The table below gives the bulk modulus, elastic constant C44 and lattice parameter a of 16 crystals with the Heusler structure that contain cobalt, all calculated with PET-OMat-S in UPET 0.3.1.

```
crystal	bulk modulus (GPa)	C44 (GPa)	a (Å)
Ga2CoCu	134	68	5.89
Co2AgSn	140	90	6.14
Al2CoCu	145	107	5.83
AlCo2Ag	150	88	5.93
MnCo2Sb	151	100	6.01
TiCo2Sn	156	100	6.08
Cr2GaCo	158	115	5.87
FeCo2Ge	168	101	5.74
TiCo2Mo	174	77	6.00
NbCo2Ag	184	93	6.05
TiBeCo2	185	101	5.58
AlCo2Ru	186	131	5.84
GaFeCo2	192	131	5.72
TaCo2Ag	194	102	6.03
MnCo2Si	209	143	5.63
Cr2CoRh	227	124	5.89
```

Of all the crystals here, Cr2CoRh has the highest bulk modulus (227 GPa) and Ga2CoCu the lowest (134 GPa). There is a general tendency for the bulk modulus to be higher where the elastic constant C44 is higher. There are exceptions, such as Al2CoCu compared with TiCo2Mo. The elastic constant C44 is higher for Al2CoCu, at 107 GPa rather than 77 GPa, and yet the bulk modulus is lower, at 145 GPa rather than 174 GPa. There's a further case with Cr2GaCo and TiBeCo2. Of the two, Cr2GaCo has the higher elastic constant C44, 115 GPa compared with 101 GPa, but its bulk modulus of 158 GPa is lower than the 185 GPa of TiBeCo2. With an elastic constant C44 of 100 GPa, TiCo2Sn is very close to TaCo2Ag at 102 GPa. Their bulk modulus is another matter, at 156 GPa and 194 GPa respectively.